This table holds 17 germanium-doped crystals. Each row gives the substitution energy and change in volume per atom, calculated with PET-OMAD-S in UPET.

| crystal | crystal structure | defect | substitution energy (eV) | change in volume (%) |
|---|---|---|---|---|
| MoN | P6_3mc | Ge-doped, cell of 32 atoms | 3.8 | 0.931 |
| Sc4Al2GaInN8 | P2/m | Ge-doped, cell of 32 atoms | 2.8 | 1.499 |
| Al5GaP3N3 | Cm | Ge-doped, cell of 36 atoms | 2.5 | 0.801 |
| AlIr | CsCl type | Ge-doped, cell of 32 atoms | 1.9 | 0.388 |
| Ga4AsP3 | P-43m | Ge-doped, cell of 32 atoms | 1.2 | 0.187 |
| NbReSi | P-62m | Ge-doped, cell of 27 atoms | 1.2 | 1.071 |
| Al3GaInAs5 | R3m | Ge-doped, cell of 40 atoms | 1.1 | 0.190 |
| GaAlP2 | P-4m2 | Ge-doped, cell of 32 atoms | 1.0 | -0.168 |
| NiPdSi | P-62m | Ge-doped, cell of 27 atoms | 0.9 | 0.821 |
| Pd2Si | P-62m | Ge-doped, cell of 27 atoms | 0.8 | 0.787 |
| LiInSn | half-Heusler | Ge-doped, cell of 24 atoms | 0.7 | -0.921 |
| Al2SbAs | R3m | Ge-doped, cell of 28 atoms | 0.6 | -1.427 |
| AlGa2Sb2As | P3m1 | Ge-doped, cell of 24 atoms | 0.6 | -1.838 |
| TaGa3 | I4/mmm | Ge-doped, cell of 36 atoms | 0.5 | 0.226 |
| Li6Tl5Cd | P3m1 | Ge-doped, cell of 36 atoms | 0.0 | -1.229 |
| Si5Sn | Fmm2 | Ge-doped, cell of 36 atoms | 0.0 | 0.319 |
| Ti2GaN | P6_3/mmc | Ge-doped, cell of 32 atoms | -0.2 | -0.267 |

As a rule, a larger change in volume per atom comes with a higher substitution energy. The rule is a tendency, not a law. An exception is Ge-doped Pd2Si against Ge-doped Ga4AsP3: Ge-doped Pd2Si has the larger change in volume per atom of the two (0.787 % against 0.187 %), yet its substitution energy of 0.8 eV is lower than that of Ge-doped Ga4AsP3 (1.2 eV).

We treat the defects as neutral. The energies refer to atoms exchanged with the pure elements.